Here we compare 10 films that contain selenium. For each, the table gives the ionisation energy and band gap. These were calculated with PBEsol, using PySCF 2.15.1. Before these calculations, all structures had been relaxed with PBE.

```
crystal              crystal structure                     film  ionisation energy (eV)  band gap (eV)
La2Se2S(11-20)                   P-6m2                    4.6 Å                     4.5           0.88
Cs3RbAg2Au6Se6(010)                  –  11 Å, Ag at the surface                     4.6           0.92
Pb5Se4S(010)                      Immm                   12.4 Å                     4.6           0.99
KSbSe2(001)                       P2/c                    6.3 Å                     5.0           1.02
CdSe(110)                  zinc blende                    8.8 Å                     5.7           1.33
BaAg2SnSe4(001)                   I222                    4.3 Å                     5.6           1.47
Pb3SeS2(11-20)                   P-3m1                    4.3 Å                     4.8           1.63
BiSeI(010)                        Pnma                    4.2 Å                     5.9           1.97
Cd2SeS(11-20)                      R3m                    4.3 Å                     5.9           2.07
Zn2SeS(10-10)                   P6_3mc                    3.4 Å                     5.8           2.23
```

Zn2SeS(10-10) has the largest band gap here, 2.23 eV. La2Se2S(11-20) has the smallest, 0.88 eV. The band gap and the ionisation energy tend to go together. A larger band gap mostly comes with a higher ionisation energy. Compare Pb3SeS2(11-20) with CdSe(110). The band gap of Pb3SeS2(11-20) is larger, 1.63 eV against 1.33 eV. But the ionisation energy of Pb3SeS2(11-20) is lower, 4.8 eV against 5.7 eV.